For 9 crystals of four elements, the minimum direct gaps were calculated with LDA, using ABINIT 10.8.3, and the results are collected in the following table. All structures used here had been relaxed beforehand, with HSE06. The column of mean atomic masses was derived from the formulas, not from the calculations.

| crystal | structure | minimum direct gap (eV) | mean atomic mass (u) |
|---|---|---|---|
| Ba2HfTiO6 | P4mm | 2.5 | 59.70 |
| Ba2TiSnO6 | Fm-3m | 3.0 | 53.72 |
| Ba2ZrTiO6 | P4mm | 2.4 | 50.97 |
| Ba2Al3InO8 | P3 | 3.0 | 42.74 |
| Ba2Al3GaO8 | P3 | 3.8 | 39.52 |
| CuCSN | R3m | 2.1 | 30.41 |
| Li6PIO5 | F-43m | 5.3 | 21.50 |
| Li6PBrO5 | F-43m | 5.3 | 17.89 |
| Li6PClO5 | F-43m | 5.5 | 14.47 |

If the crystals are compared pairwise, the one with the higher mean atomic mass mostly has the smaller minimum direct gap. An exception to this is found in Ba2TiSnO6 and CuCSN. The mean atomic mass of Ba2TiSnO6 is higher (53.72 u against 30.41 u), yet its minimum direct gap is larger, at 3.0 eV compared with 2.1 eV. A mean minimum direct gap of 5.4 eV is obtained for the 3 crystals that contain phosphorus, and one of 2.8 eV for the rest. The largest minimum direct gap in the table is found for Li6PClO5, at 5.5 eV, and the smallest minimum direct gap for CuCSN, at 2.1 eV.